Here are 7 crystals of three elements. The columns show mean nearest-neighbour distance and transverse speed of sound. These are calculated values. The method is r2SCAN, and the program is GPAW 26.7.0.

```
crystal            mean nearest-neighbour distance (Å)  transverse speed of sound (km/s)
Ga5InAs6 (P3m1)                                   2.47                             2.837
MgZnSe2 (P-6m2)                                   2.51                             2.108
NaBeAs (P6_3/mmc)                                 2.52                             3.445
In2AsP (Pmn2_1)                                   2.57                             2.488
Pb2SeS (R-3m)                                     3.02                             1.986
CsPbI3 (P4/mbm)                                   3.36                             1.196
CsNa2Sb (Heusler)                                 3.49                             1.519
```

Compare the mean nearest-neighbour distance with the transverse speed of sound. Crystals with a larger mean nearest-neighbour distance mostly have a lower transverse speed of sound. This is a tendency, not a rule. An exception is NaBeAs compared with Ga5InAs6. Its mean nearest-neighbour distance is larger: 2.52 Å versus 2.47 Å. Its transverse speed of sound is higher: 3.445 km/s versus 2.837 km/s. Split the table into two groups. The 3 crystals that contain arsenic have a mean transverse speed of sound of 2.923 km/s. The rest average 1.702 km/s. MgZnSe2 and NaBeAs are close in mean nearest-neighbour distance, with 2.51 Å and 2.52 Å. They differ clearly in transverse speed of sound. The values are 2.108 km/s and 3.445 km/s. Among these crystals, NaBeAs has the highest transverse speed of sound. CsPbI3 has the lowest one.